## A comparison of maximum shift of a host atom, gap between filled and empty levels and defect formation energy across point defects in crystals that contain magnesium

The maximum shift of a host atom, gap between filled and empty levels and defect formation energy of 14 point defects in crystals that contain magnesium are given in the table below. None of these values is measured: each was calculated with PBEsol in the unnamed code.

| crystal | crystal structure | defect | max. shift of a host atom (Å) | gap between filled and empty levels (eV) | defect formation energy (eV) |
|---|---|---|---|---|---|
| MgZn7O8 | Amm2 | Mg-on-Zn antisite (site 3 of 4), cell of 32 atoms | 0.0 | 1.0 | -2.368 |
| Mg2HfSiO6 | R3 | O vacancy (1-fold site), cell of 39 atoms | 0.1 | 2.5 | 6.449 |
| Mg2TiGeO6 | R3 | Ti-on-Mg antisite (site 2 of 2), cell of 40 atoms | 0.1 | 0.0 | 0.908 |
| Mg5ZnO6 | Cm | Mg vacancy (site 5 of 5), cell of 35 atoms | 0.2 | 0.0 | 8.154 |
| MgZn6Te7 | R3m | Zn vacancy (site 6 of 6), cell of 41 atoms | 0.2 | 0.0 | 2.267 |
| MgAlGaSe4 | I-4 | Mg interstitial, cell of 36 atoms | 0.2 | 0.0 | 1.223 |
| Mg2Zn5O7 | R3m | O vacancy (site 1 of 7), cell of 41 atoms | 0.3 | 0.6 | 5.324 |
| Mg2ZnO3 | P-3m1 | H interstitial, cell of 49 atoms | 0.4 | 0.0 | 2.780 |
| Mg5Zn2O7 | C2/m | O vacancy (next to 3 Mg and 3 Zn), cell of 55 atoms | 0.4 | 2.3 | 5.191 |
| Mg2SnS3 | Immm | S vacancy (site 2 of 2), cell of 29 atoms | 0.4 | 0.3 | 3.013 |
| CaMgZn4As4 | P2/m | As interstitial, cell of 31 atoms | 0.6 | 0.0 | 2.171 |
| MgZn6Te2Se5 | R3m | Se vacancy (site 3 of 5), cell of 41 atoms | 0.7 | 0.4 | 3.629 |
| MgZnCd2TeS3 | Pm | S interstitial, cell of 33 atoms | 1.0 | 0.9 | 1.198 |
| MgZnO2 | Cmmm | Mg interstitial, cell of 33 atoms | 1.2 | 1.1 | 0.653 |

Looking at the maximum shift of a host atom, the two ends of the range are the Mg interstitial in MgZnO2 at 1.2 Å and the Mg-on-Zn antisite in MgZn7O8 at 0.0 Å. Knowing the gap between filled and empty levels of a crystal in this table does not say much about its maximum shift of a host atom.